Crystals of three elements: density, mean nearest-neighbour distance and band gap

For 9 crystals of three elements, we calculated density, mean nearest-neighbour distance and band gap with r2SCAN+rVV10 in VASP. The results are in the table. Unlike the other columns, the mean atomic mass follows directly from the formula.

| crystal | structure | density (g/cm³) | mean nearest-neighbour distance (Å) | band gap (eV) | mean atomic mass (u) |
|---|---|---|---|---|---|
| ScAl3N4 | Pm-3m | 4.12 | 2.09 | 2.56 | 23 |
| SiPb3C2 | P3m1 | 9.16 | 2.20 | 0.00 | 112 |
| AgAuS2 | C2/m | 7.62 | 2.39 | 0.00 | 92 |
| GaInS2 | P-6m2 | 4.33 | 2.43 | 1.50 | 62 |
| Mg3CdSe4 | P-43m | 3.92 | 2.57 | 2.60 | 63 |
| GaAlSb2 | P-4m2 | 4.88 | 2.66 | 0.72 | 85 |
| LiAsSe2 | R-3m | 4.93 | 2.71 | 1.12 | 60 |
| WSnTe4 | P3m1 | 7.62 | 2.84 | 0.00 | 135 |
| GeSnTe2 | Cm | 6.25 | 2.89 | 0.50 | 112 |

In most cases, the crystal with the larger band gap has the lower density. Compare LiAsSe2 and GaAlSb2. LiAsSe2 has a larger band gap (1.12 eV, against 0.72 eV for GaAlSb2), but a higher density (4.93 g/cm³, against 4.88 g/cm³).